This table gives ionisation energy, electron affinity and minimum direct gap for 16 films with (100) faces that contain tellurium. The values are not measured. They were calculated with PBE, using CP2K 2026.2. Before these calculations, the structures had been relaxed with PBEsol, which is a different method.

```
crystal,crystal structure,film,ionisation energy (eV),electron affinity (eV),minimum direct gap (eV)
Sc2TeSe2(100),I-4m2,8.2 Å,5.4,5.076,0.30
Hg5TeSe2S2(100),Imm2,8.7 Å,5.1,4.627,0.48
VSbTe4(100),Pmn2_1,3.6 Å,4.9,4.323,0.61
Sc2GeTe2Se2(100),Imm2,8.4 Å,4.6,4.117,0.58
Sn2Pb3Te4Se(100),I4mm,8.9 Å,4.5,4.058,0.50
YAgTe2(100),P-42_1m,6.9 Å,5.3,3.925,1.37
Pb5TeSe4(100),C2/m,18.9 Å,4.4,3.854,0.52
GaInTe5(100),I-4,11.9 Å,4.8,3.845,0.98
Zn5Te4Se(100),I-4,9.5 Å,5.2,3.803,1.37
AgBiTeO(100),P4/nmm,4.1 Å,4.3,3.794,0.86
TaBiTe4(100),Pmn2_1,3.9 Å,5.4,3.625,1.93
Pb6TeSe2S3(100),C2/m,12.8 Å,4.4,3.512,0.91
Cd2Hg3Te3Se2(100),Imm2,4.5 Å,5.1,3.485,1.61
CdPb3Te4(100),C2/m,14.6 Å,4.1,3.299,0.84
Zn2TeSe(100),Pmn2_1,6.2 Å,5.5,3.279,2.28
BaLiTeF(100),P4/nmm,4.5 Å,4.8,2.604,2.17
```

Sc2TeSe2(100) has the largest electron affinity, 5.076 eV. BaLiTeF(100) has the smallest, 2.604 eV. The minimum direct gap and the electron affinity tend to move in opposite directions: a larger minimum direct gap usually goes with a smaller electron affinity. Compare YAgTe2(100) and CdPb3Te4(100). YAgTe2(100) has the larger minimum direct gap, 1.37 eV against 0.84 eV. Its electron affinity, however, is larger: 3.925 eV against 3.299 eV. The tendency also fails for Zn5Te4Se(100) and Pb6TeSe2S3(100). Zn5Te4Se(100) has the larger minimum direct gap of the two (1.37 eV and 0.91 eV), yet the electron affinity of Zn5Te4Se(100), 3.803 eV, is larger than the 3.512 eV of Pb6TeSe2S3(100).